Fermi velocity and maximum zone-centre phonon frequency without LO shift of crystals that contain zirconium

This covers 8 crystals that contain zirconium. For each one the table gives Fermi velocity and maximum zone-centre phonon frequency without LO shift, calculated with PBE in CP2K.

```
crystal             mean Fermi velocity (×10⁵ m/s)  max. phonon at Γ, no LO shift (cm⁻¹)
ZrS (rock salt)                               8.22                                237.89
ZrN (zinc blende)                             6.60                                468.69
ZrZn3 (Fm-3m)                                 5.17                                199.59
ZrSbS2 (Pmm2)                                 3.73                                331.20
ZrTaSi2 (Immm)                                6.19                                356.82
Zr3Ag (Cu3Au type)                            2.72                                186.67
ZrTaAl2 (P4/mmm)                              5.43                                303.08
ZrHfN2 (P-6m2)                                4.62                                631.71
```

I looked for a relation between maximum zone-centre phonon frequency without LO shift and Fermi velocity. In this table there isn't a clear one. ZrHfN2 has the highest maximum zone-centre phonon frequency without LO shift, at 631.71 cm⁻¹. Zr3Ag has the lowest, at 186.67 cm⁻¹.